# Calculated outward shift of the neighbours and maximum shift of a host atom for point defects in crystals that contain hafnium

The table below lists outward shift of the neighbours and maximum shift of a host atom for 16 point defects in crystals that contain hafnium, all calculated with PBEsol in VASP.

```json
[
  {"crystal": "HfSeS", "crystal structure": "–", "defect": "S vacancy, sheet, cell of 35 atoms", "mean outward shift of neighbours (Å)": 0.45, "max. shift of a host atom (Å)": 0.45},
  {"crystal": "Hf4Te4SeS3", "crystal structure": "–", "defect": "Te vacancy (site 2 of 2), sheet, cell of 35 atoms", "mean outward shift of neighbours (Å)": 0.33, "max. shift of a host atom (Å)": 0.34},
  {"crystal": "ZrHf2Se6", "crystal structure": "–", "defect": "Se vacancy (next to 3 Hf), sheet, cell of 26 atoms", "mean outward shift of neighbours (Å)": 0.32, "max. shift of a host atom (Å)": 0.32},
  {"crystal": "HfNi2Si2", "crystal structure": "I4/mmm", "defect": "Hf-on-Ni antisite, cell of 25 atoms", "mean outward shift of neighbours (Å)": 0.23, "max. shift of a host atom (Å)": 0.24},
  {"crystal": "ZrHfSi2O8", "crystal structure": "I-4m2", "defect": "Zr-on-Si antisite (site 2 of 2), cell of 36 atoms", "mean outward shift of neighbours (Å)": 0.20, "max. shift of a host atom (Å)": 0.52},
  {"crystal": "HfTiCN", "crystal structure": "R3m", "defect": "C vacancy (next to 6 Ti), cell of 31 atoms", "mean outward shift of neighbours (Å)": 0.10, "max. shift of a host atom (Å)": 0.12},
  {"crystal": "Hf3C2N", "crystal structure": "I4/mmm", "defect": "Hf vacancy (next to 5 C and 1 N), cell of 29 atoms", "mean outward shift of neighbours (Å)": 0.09, "max. shift of a host atom (Å)": 0.12},
  {"crystal": "HfTe2", "crystal structure": "–", "defect": "Te-on-Hf antisite, sheet, cell of 36 atoms", "mean outward shift of neighbours (Å)": 0.09, "max. shift of a host atom (Å)": 0.11},
  {"crystal": "HfTa2C3", "crystal structure": "P-3m1", "defect": "Hf vacancy, cell of 23 atoms", "mean outward shift of neighbours (Å)": 0.05, "max. shift of a host atom (Å)": 0.08},
  {"crystal": "HfTaSi2", "crystal structure": "P4/mmm", "defect": "Hf-on-Ta antisite, cell of 32 atoms", "mean outward shift of neighbours (Å)": 0.04, "max. shift of a host atom (Å)": 0.04},
  {"crystal": "ZrHfSe2O2", "crystal structure": "Pmm2", "defect": "Zr-on-Hf antisite, cell of 24 atoms", "mean outward shift of neighbours (Å)": 0.00, "max. shift of a host atom (Å)": 0.04},
  {"crystal": "HfN", "crystal structure": "I4/mmm", "defect": "N vacancy, −1% biaxial strain in the (001) plane, cell of 31 atoms", "mean outward shift of neighbours (Å)": 0.00, "max. shift of a host atom (Å)": 0.02},
  {"crystal": "ZrHfCN", "crystal structure": "P3m1", "defect": "Hf-on-Zr antisite, cell of 36 atoms", "mean outward shift of neighbours (Å)": -0.02, "max. shift of a host atom (Å)": 0.02},
  {"crystal": "HfSn3O8", "crystal structure": "Pmmm", "defect": "O vacancy (site 1 of 4), cell of 23 atoms", "mean outward shift of neighbours (Å)": -0.02, "max. shift of a host atom (Å)": 0.19},
  {"crystal": "RbHf2GaO6", "crystal structure": "P4/mmm", "defect": "Ga-on-Hf antisite, cell of 30 atoms", "mean outward shift of neighbours (Å)": -0.04, "max. shift of a host atom (Å)": 0.07},
  {"crystal": "Hf2PtIrSi2", "crystal structure": "Pmc2_1", "defect": "Si vacancy (site 2 of 2), cell of 23 atoms", "mean outward shift of neighbours (Å)": -0.09, "max. shift of a host atom (Å)": 0.21}
]
```

Mean maximum shift of a host atom: 0.07 Å for the 4 crystals that contain nitrogen, 0.22 Å for all others. On the whole, crystals with a larger maximum shift of a host atom also have a larger outward shift of the neighbours, though not every pair follows this. Not every pair follows it. For the Si vacancy in Hf2PtIrSi2 the maximum shift of a host atom is 0.21 Å and for the Hf-on-Ta antisite in HfTaSi2 it is 0.04 Å, but the outward shift of the neighbours of the Si vacancy in Hf2PtIrSi2 (−0.09 Å) is smaller than that of the Hf-on-Ta antisite in HfTaSi2 (0.04 Å).